We calculated the maximum zone-centre phonon frequency without LO shift, effective electron mass and longitudinal speed of sound of 10 crystals that contain tellurium with r2SCAN as implemented in the unnamed code, and the table that follows reports the values obtained.

```
crystal    structure  max. phonon at Γ, no LO shift (cm⁻¹)  electron mass (mₑ)  longitudinal speed of sound (km/s)
HgTe          P3_221                                 176.8                0.45                                1.77
TlAgTe          Pnma                                 127.4                0.21                                2.52
NaAgTe        P4/nmm                                 142.3                0.13                                2.99
AgInTe2        I-42d                                 163.9                0.06                                3.22
MgZnCdTe3       P3m1                                 267.5                0.14                                3.56
Mg2TeSe          R3m                                 300.1                0.22                                4.21
ZnTe2O5         Pbcn                                 797.0                1.06                                4.47
Mg3TeS2         P3m1                                 376.7                0.26                                5.11
Ba2MgTeO6      Fm-3m                                 718.0                0.37                                6.01
Ca2MgTeO6      Fm-3m                                 853.5                0.41                                7.59
```

- A general tendency emerges from the data, in that a higher maximum zone-centre phonon frequency without LO shift is usually found in crystals with a higher longitudinal speed of sound.
- One pair that departs from this trend is NaAgTe and HgTe. Although the longitudinal speed of sound of NaAgTe is higher (2.99 km/s compared with 1.77 km/s), its maximum zone-centre phonon frequency without LO shift of 142.3 cm⁻¹ is lower than the 176.8 cm⁻¹ found for HgTe.
- Of all the crystals listed, Ca2MgTeO6 shows the highest longitudinal speed of sound (7.59 km/s) and HgTe the lowest (1.77 km/s).